Calculated distance to the site's neighbours and change in volume per atom of point defects in crystals that contain germanium

This memo reports the distance to the site's neighbours and change in volume per atom of 12 point defects in crystals that contain germanium. All values were calculated with GFN1-xTB using tblite 0.8.0.

```
crystal    crystal structure                                            defect  mean distance to neighbours (Å)  change in volume (%)
Si5Ge2Sn3                R3m                                           6.67% P                             2.43                -2.391
SiGeSn                  P3m1                                          12.5% Ga                             2.52                -1.958
GeSn             zinc blende                                          6.25% In                             2.67                -0.679
Si4Ge3Sn                Pmm2  12.5% P, +4.5% biaxial strain in the (010) plane                             2.55                -0.640
SiGe7                  P-43m                         P-doped, cell of 64 atoms                             2.51                -0.084
SiGe4Sn                 P3m1                        In-doped, cell of 36 atoms                             2.70                 0.009
Si4Ge3C                P-43m                                          6.25% Al                             2.26                 0.722
Ge3Sn                  P-6m2                                          12.5% Bi                             2.72                 0.792
SiGe11                    Cm                        Sb-doped, cell of 24 atoms                             2.67                 1.068
Si5Ge4Sn                 R3m                                            25% Sb                             2.64                 1.704
SiGeSn2                 P3m1                                            25% Bi                             2.86                 2.167
SiGe6Sn5                P3m1                                          16.7% Sb                             2.75                 2.511
```

A tendency is apparent: where the change in volume per atom is larger, the distance to the site's neighbours is usually larger as well. One exception is Si4Ge3C with 6.25% Al, compared with GeSn with 6.25% In. Although the change in volume per atom of Si4Ge3C with 6.25% Al is larger (0.722 % against -0.679 %), its distance to the site's neighbours (2.26 Å) is smaller than that of GeSn with 6.25% In (2.67 Å). The largest change in volume per atom in the table belongs to SiGe6Sn5 with 16.7% Sb (2.511 %). The smallest belongs to Si5Ge2Sn3 with 6.67% P (-2.391 %).